### Computed band gap, surface energy and mean nearest-neighbour distance of films that contain fluorine

This table gives computed band gap, surface energy and mean nearest-neighbour distance for 10 films that contain fluorine. The calculations used r2SCAN+D3(BJ)-ATM as implemented in the unnamed code.

| crystal | crystal structure | film | band gap (eV) | surface energy (J/m²) | mean nearest-neighbour distance (Å) |
|---|---|---|---|---|---|
| Ba6NO3F2(010) | C2/m | 17.6 Å | 0.00 | 0.54 | 2.645 |
| KF(110) | rock salt | 20.6 Å | 5.52 | 0.55 | 2.612 |
| SrF2(311) | fluorite | 8.8 Å | 5.88 | 1.13 | 2.361 |
| BaZnF4(010) | Cmc2_1 | 14.6 Å | 5.42 | 0.43 | 2.096 |
| K2NaAlF6(110) | Fm-3m | 11.5 Å | 6.42 | 0.69 | 2.021 |
| RbSbF6(11-20) | R-3 | 7.7 Å | 6.43 | 0.19 | 2.005 |
| GaInF6(11-20) | R-3 | 12.9 Å | 4.12 | 0.93 | 1.888 |
| Li2TiF6(001) | P4_2/mnm | 9.1 Å | 5.18 | 0.40 | 1.878 |
| KSrCO3F(11-20) | P-6m2 | 7.8 Å | 4.23 | 0.59 | 1.821 |
| KCaCO3F(11-20) | P-6m2 | 12.9 Å | 4.70 | 0.62 | 1.760 |

We find no clear trend between the band gap and the surface energy.